Calculated band gaps of crystals that contain chlorine

PW91 calculations performed in FLEUR provide the band gaps of the 11 crystals that contain chlorine collected here. The calculations were performed on structures relaxed beforehand with r2SCAN. No calculation is needed for the mean atomic mass, which follows from the composition given by the formula.

```
crystal            structure  band gap (eV)  mean atomic mass (u)
Cs2AgSbCl6             Fm-3m          1.299                 70.81
RbPbCl3     cubic perovskite          2.068                 79.80
K2AuPCl6               Fm-3m          0.000                 51.88
Cs2TiCl6               Fm-3m          2.242                 58.49
ZrCl2               fluorite          0.000                 54.04
BaClF                 P4/nmm          5.436                 63.93
AgCl               rock salt          0.887                 71.66
PbClF                 P4/nmm          3.442                 87.22
Y4AsClO4                P2/m          0.958                 53.00
GeClF                 P4/nmm          2.506                 42.36
SrClF                 P4/nmm          5.931                 47.36
```

A comparison of the mean atomic mass and band gap columns reveals no consistent trend. The mean band gap is 4.329 eV for the 4 crystals that contain fluorine and 1.065 eV for all other crystals in the table.

Not all of these crystals are necessarily makeable, and calculations of this kind do not decide the matter. Some exist only on paper.